Here you'll find 12 crystals that contain manganese. For each, the maximum atomic spin moment and degree of spin polarisation near the Fermi level were calculated with vdW-DF2 in SIESTA 5.4.2. The structures used here come from an earlier relaxation with PBEsol.

| crystal | structure | max. spin moment of an atom (μB) | degree of spin polarisation (%) |
|---|---|---|---|
| MnFe2Pd5Pt2 | P4mm | 3.9 | 35.73 |
| MnPt7 | Cmmm | 3.8 | 18.64 |
| MnFe2NiPt2 | P4/mmm | 3.6 | 48.09 |
| MnAuSb | P4/nmm | 3.6 | 9.83 |
| Mn2CoPd | P4/mmm | 3.6 | 50.40 |
| MnNi | CsCl type | 3.5 | 69.81 |
| MnSb | NiAs type | 3.2 | 26.65 |
| MnCoNiPt | Pmmm | 2.9 | 17.66 |
| MnFeNiPt | Pmmm | 2.9 | 7.83 |
| MnFe2Co5Pt2 | P4mm | 2.7 | 20.78 |
| Mn3SnC | Pm-3m | 1.0 | 38.52 |
| Mn3Ga | Pm-3n | 0.4 | 38.27 |

Knowing the degree of spin polarisation near the Fermi level of a crystal here doesn't tell you much about its maximum atomic spin moment. Among these, MnFe2Pd5Pt2 has the largest maximum atomic spin moment (3.9 μB) and Mn3Ga has the smallest maximum atomic spin moment (0.4 μB).